The values in the table come from PET-OMat-S calculations in UPET and give the change in volume per atom and distance to the site's neighbours of 16 point defects in crystals that contain gallium.

| crystal | crystal structure | defect | change in volume (%) | mean distance to neighbours (Å) |
|---|---|---|---|---|
| GaAlSb2 | I-42d | B-doped, cell of 40 atoms | -2.30 | 2.37 |
| GaInO3 | R32 | 12.5% Zn | -0.83 | 2.21 |
| Be4GaRe | F-43m | Li-doped, cell of 48 atoms | -0.42 | 2.60 |
| AlGaBiSb | P3m1 | Zn-doped, +0.75% biaxial strain in the (0001) plane, cell of 36 atoms | -0.20 | 2.71 |
| Zr3Mn2Ga6 | Pmmn | 4.17% Ge | -0.02 | 2.77 |
| GaP | wurtzite | 12.5% Zn | -0.01 | 2.37 |
| La6GaAs | P4/mmm | Si-doped, cell of 32 atoms | 0.10 | 3.41 |
| GaInP2 | P-4m2 | Sn-doped, cell of 32 atoms | 0.21 | 2.54 |
| GaFe6Bi | P-6m2 | Cu-doped, cell of 24 atoms | 0.31 | 2.69 |
| Li3Ga2 | R-3m | Al-doped, cell of 35 atoms | 0.47 | 2.89 |
| Al2Ga6As7P | P3m1 | Sn-doped, cell of 48 atoms | 1.33 | 2.64 |
| Zn2GaAgSe4 | I-42m | Sn-doped, cell of 32 atoms | 2.05 | 2.65 |
| GaSb | I-4m2 | 12.5% Sn | 2.91 | 3.09 |
| Al5GaAs6 | Cm | 10% Pb | 3.13 | 2.76 |
| GaAlN2 | P-4m2 | 25% O | 3.15 | 1.95 |
| GaB4P5 | Cm | Si-doped, cell of 30 atoms | 3.27 | 2.22 |

- The distance to the site's neighbours is largest for Si-doped La6GaAs, at 3.41 Å, and smallest for GaAlN2 with 25% O, at 1.95 Å.
- In this table, the change in volume per atom does not follow the distance to the site's neighbours in any clear way.
- GaInO3 with 12.5% Zn and Si-doped GaB4P5 have nearly the same distance to the site's neighbours, 2.21 Å and 2.22 Å, but their change in volume per atom differs clearly: -0.83 % against 3.27 %.
- For the crystals that contain arsenic, 3 in number, the mean distance to the site's neighbours is 2.94 Å, while the remaining crystals average 2.54 Å.